This table holds density of states near the Fermi level, work function and surface energy of 10 films with (10-10) faces. Each value is an r2SCAN result from the unnamed code.

<table>
<tr><th>crystal</th><th>crystal structure</th><th>film</th><th>DOS within 0.2 eV of the Fermi level (states/eV per atom)</th><th>work function (eV)</th><th>surface energy (J/m²)</th></tr>
<tr><td>ZrN(10-10)</td><td>NiAs type</td><td>5.5 Å</td><td>0.334</td><td>3.644</td><td>2.1</td></tr>
<tr><td>VMoN2(10-10)</td><td>P-3m1</td><td>7.2 Å</td><td>0.628</td><td>4.422</td><td>2.4</td></tr>
<tr><td>Zn5Au(10-10)</td><td>P-62m</td><td>12.4 Å</td><td>0.219</td><td>3.886</td><td>1.0</td></tr>
<tr><td>V2AlC(10-10)</td><td>P6_3/mmc</td><td>7.5 Å</td><td>0.802</td><td>4.080</td><td>3.3</td></tr>
<tr><td>Ti3CN2(10-10)</td><td>P-3m1</td><td>5.2 Å</td><td>0.435</td><td>3.882</td><td>3.2</td></tr>
<tr><td>Lu4Zn2CuIr(10-10)</td><td>R-3m</td><td>4.1 Å</td><td>0.765</td><td>3.194</td><td>1.4</td></tr>
<tr><td>MoN(10-10)</td><td>P6_3/mmc</td><td>7.4 Å</td><td>0.573</td><td>4.761</td><td>2.3</td></tr>
<tr><td>Zr2AlC(10-10)</td><td>P6_3/mmc</td><td>14.2 Å</td><td>0.468</td><td>3.718</td><td>2.3</td></tr>
<tr><td>CaLi2(10-10)</td><td>P6_3/mmc</td><td>15.9 Å</td><td>0.678</td><td>2.868</td><td>0.5</td></tr>
<tr><td>WB3(10-10)</td><td>R-3m</td><td>4.5 Å</td><td>0.340</td><td>5.405</td><td>3.6</td></tr>
</table>

Sorting by density of states near the Fermi level does not bring out any clear order in work function. The density of states near the Fermi level ranges from 0.219 states/eV per atom for Zn5Au(10-10) to 0.802 states/eV per atom for V2AlC(10-10).